Calculations with PBEsol in the unnamed plane-wave code gave the electron affinity and mean nearest-neighbour distance of 10 films with (11-20) faces that contain phosphorus, which are collected in the table.

```
crystal             crystal structure    film  electron affinity (eV)  mean nearest-neighbour distance (Å)
BaAgP(11-20)                 P6_3/mmc  11.1 Å                   3.146                                2.721
K4ZnP2(11-20)                    R-3m   5.6 Å                   1.438                                2.721
CsCd4P3(11-20)                   R-3m   8.7 Å                   3.630                                2.672
In3AsP2(11-20)                   P3m1   4.2 Å                   3.642                                2.506
CaCdGeP2(11-20)                P6_3mc   5.9 Å                   4.629                                2.481
Ga2In3As3P2(11-20)                R3m   8.2 Å                   3.975                                2.463
AlInP2(11-20)                    P3m1  14.0 Å                   4.114                                2.395
Al4SbAsP2(11-20)                  R3m   8.0 Å                   4.371                                2.394
Al2GaIn2P5(11-20)                 R3m   8.0 Å                   4.210                                2.374
AlP(11-20)                   wurtzite   9.7 Å                   4.006                                2.336
```

The electron affinity ranges from 1.438 eV for K4ZnP2(11-20) to 4.629 eV for CaCdGeP2(11-20). The data indicate that a smaller electron affinity is usually found alongside a larger mean nearest-neighbour distance. Compared with AlP(11-20), CaCdGeP2(11-20) has a larger mean nearest-neighbour distance, 2.481 Å against 2.336 Å. Its electron affinity, however, is larger: 4.629 eV against 4.006 eV.